Surface energy and mean nearest-neighbour distance were calculated for 12 films that contain tantalum with EAM in LAMMPS 22 Jul 2025 and are collected below.

| crystal | crystal structure | film | surface energy (J/m²) | mean nearest-neighbour distance (Å) |
|---|---|---|---|---|
| TaCo2Ag(110) | Heusler | 8.5 Å | 1.6 | 2.57 |
| ZrTa(010) | Cmmm | 7.2 Å | 1.6 | 2.90 |
| ZrTaMo(010) | Cmmm | 20.8 Å | 1.8 | 2.80 |
| Ta2Mo3(010) | Fmmm | 4.6 Å | 2.1 | 2.71 |
| TaMo4(010) | Fmmm | 9.1 Å | 2.1 | 2.72 |
| TaMo2(001) | Cmcm | 9.0 Å | 2.2 | 2.73 |
| TaW(010) | Cmmm | 6.9 Å | 2.3 | 2.76 |
| Ta2Co(101) | I4/mcm | 5.8 Å | 2.3 | 2.55 |
| TaWMo(11-20) | P3m1 | 6.8 Å | 2.3 | 2.73 |
| Ta2Ni(101) | I4/mcm | 5.7 Å | 2.3 | 2.55 |
| Ta8W(100) | I4/mmm | 14.7 Å | 2.4 | 2.81 |
| TaW3(110) | Fm-3m | 9.0 Å | 2.4 | 2.74 |

Surface energy versus mean nearest-neighbour distance: no discernible pattern. Mean nearest-neighbour distance is almost the same for ZrTaMo(010) and Ta8W(100), 2.80 Å and 2.81 Å. Surface energy differs clearly: 1.8 J/m² and 2.4 J/m².